The following table holds the density of states near the Fermi level and substitution energy of 17 sulfur-doped crystals. The values come from calculations in VASP 6.6.1 with PBEsol.

```
crystal   crystal structure                                                               defect  DOS within 0.4 eV of the Fermi level (states/eV per atom)  substitution energy (eV)
Al4PN3                 P3m1                                            S-doped, cell of 32 atoms                                                      0.116                     −0.70
Si3GeC                   Cm                                            S-doped, cell of 30 atoms                                                      0.144                     −0.55
TlMo6Se8                R-3                                            S-doped, cell of 30 atoms                                                      0.530                     −0.50
CsO2                 I4/mmm     S-doped, −2% biaxial strain in the (001) plane, cell of 24 atoms                                                      1.120                     −0.31
InBSbN                  R3m                                            S-doped, cell of 28 atoms                                                      0.145                      0.27
PdTe              NiAs type                                            S-doped, cell of 32 atoms                                                      0.523                      0.65
Hf4CN3                Pm-3m                                            S-doped, cell of 32 atoms                                                      0.296                      1.26
Ti2InN3               P-3m1                                            S-doped, cell of 24 atoms                                                      0.288                      1.51
NbMo3CN3               P3m1                                            S-doped, cell of 32 atoms                                                      0.397                      1.74
Zr3HfCN3                R3m                                            S-doped, cell of 32 atoms                                                      0.266                      2.00
TaNbN                P4/nmm                                            S-doped, cell of 24 atoms                                                      0.549                      2.21
W2MoN3                P-6m2                                            S-doped, cell of 24 atoms                                                      0.528                      2.30
TaNb4N5               P-6m2                                            S-doped, cell of 40 atoms                                                      0.112                      2.32
TaNb2N3                  Cm                                            S-doped, cell of 36 atoms                                                      0.093                      2.34
ReB2               P6_3/mmc                                            S-doped, cell of 24 atoms                                                      0.164                      2.91
Zr3O                 P6_322                                            S-doped, cell of 24 atoms                                                      0.693                      3.04
TiN                  I4/mmm  S-doped, −0.75% biaxial strain in the (001) plane, cell of 32 atoms                                                      0.395                      3.49
```

Within this table, knowing the density of states near the Fermi level of a crystal does not indicate its substitution energy. S-doped NbMo3CN3 and S-doped TiN have nearly the same density of states near the Fermi level (0.397 states/eV per atom and 0.395 states/eV per atom) but clearly different substitution energies (1.74 eV and 3.49 eV). The substitution energy ranges from −0.70 eV for S-doped Al4PN3 to 3.49 eV for S-doped TiN.

Only neutral defects are considered. Atoms removed or added are exchanged with the pure elements.